# Results for crystals of space group Ima2 that contain boron: lattice parameter b and minimum optical phonon frequency

For each of 8 crystals of space group Ima2 that contain boron, the workflow calculated the lattice parameter b and minimum optical phonon frequency with MACE-MPA-0, using MACE. The results are collected in the following table.

| crystal | b (Å) | min. optical phonon at Γ (cm⁻¹) |
|---|---|---|
| FePdB | 5.32 | −158.50 |
| FePtB | 5.36 | −110.61 |
| GePbB2C | 6.42 | −49.25 |
| CoPdB | 5.25 | 57.49 |
| CoPtB | 5.23 | 62.72 |
| FeNiB | 5.04 | 120.84 |
| CoNiB | 4.95 | 137.06 |
| FeCoB | 5.01 | 149.11 |

Of the crystals in the table, FeCoB has the highest minimum optical phonon frequency, at 149.11 cm⁻¹, and FePdB the lowest minimum optical phonon frequency, at −158.50 cm⁻¹. For most pairs of crystals in the table, the one whose minimum optical phonon frequency is higher has the smaller lattice parameter b. A counterexample appears with GePbB2C and FePdB: with −49.25 cm⁻¹ against −158.50 cm⁻¹, GePbB2C has the higher minimum optical phonon frequency, and still its lattice parameter b is larger, at 6.42 Å compared with 5.32 Å. For the 4 entries that contain cobalt, the minimum optical phonon frequency averages 101.59 cm⁻¹, compared with −49.38 cm⁻¹ for all other entries.

Where the table lists a negative phonon frequency, the value should be read as imaginary, and such a frequency means the structure is not stable as given.